Calculated values of band gap, bulk modulus and volume per atom follow for 11 crystals that contain arsenic. Method: r2SCAN+D4. Program: unnamed code.

```
crystal,structure,band gap (eV),bulk modulus (GPa),volume per atom (Å³)
BAs,zinc blende,1.4,143.80,13.5
Al3BAs4,P-43m,0.8,87.09,20.2
Ga4AsP3,Amm2,1.6,86.40,20.6
AlAs,zinc blende,1.8,77.66,22.7
GaAlAs2,R3m,1.4,76.32,22.6
GaInAs2,P-4m2,0.4,66.25,25.2
GaIn3As4,P-43m,0.3,62.78,26.7
CaMg2As2,P-3m1,1.7,56.10,23.1
AlIn3BiAs3,Amm2,0.0,54.28,29.0
GaIn3BiAs3,Amm2,0.0,52.52,29.1
GaIn2Sb2As,P3m1,0.0,51.90,30.5
```

Crystals with a higher bulk modulus mostly have a smaller volume per atom. One exception: AlAs has a higher bulk modulus than GaAlAs2, 77.66 GPa against 76.32 GPa, but a larger volume per atom, 22.7 Å³ against 22.6 Å³. Among the crystals, the 5 that contain indium average 57.55 GPa in bulk modulus. The others average 87.89 GPa. BAs has the highest bulk modulus in the table, at 143.80 GPa, and GaIn2Sb2As the lowest, at 51.90 GPa.